**Distance to the site's neighbours and change in volume per atom of germanium-doped crystals**

Using PET-OMat-S in UPET 0.3.1, we calculated the distance to the site's neighbours and change in volume per atom of 6 germanium-doped crystals, and the results are listed below.

```
crystal  crystal structure                      defect  mean distance to neighbours (Å)  change in volume (%)
PbTe             rock salt  Ge-doped, cell of 32 atoms                             3.18                -0.393
MnAl                P4/mmm  Ge-doped, cell of 32 atoms                             2.66                -0.194
Sr2As               I4/mmm  Ge-doped, cell of 30 atoms                             3.36                 0.481
Zn2PN3              Cmc2_1  Ge-doped, cell of 36 atoms                             1.86                 1.889
Li2PNO2             Cmc2_1  Ge-doped, cell of 36 atoms                             1.80                 3.674
BPO4                   I-4  Ge-doped, cell of 30 atoms                             1.89                 9.643
```

For change in volume per atom, the extremes are Ge-doped BPO4 (9.643 %), with the largest value, and Ge-doped PbTe (-0.393 %), with the smallest value. Crystals with a larger change in volume per atom tend to have a smaller distance to the site's neighbours, though there are exceptions. Counterexample: Ge-doped Sr2As, change in volume per atom 0.481 %, distance to the site's neighbours 3.36 Å, against Ge-doped PbTe, change in volume per atom -0.393 %, distance to the site's neighbours 3.18 Å. The change in volume per atom is larger for Ge-doped Sr2As, the distance to the site's neighbours larger.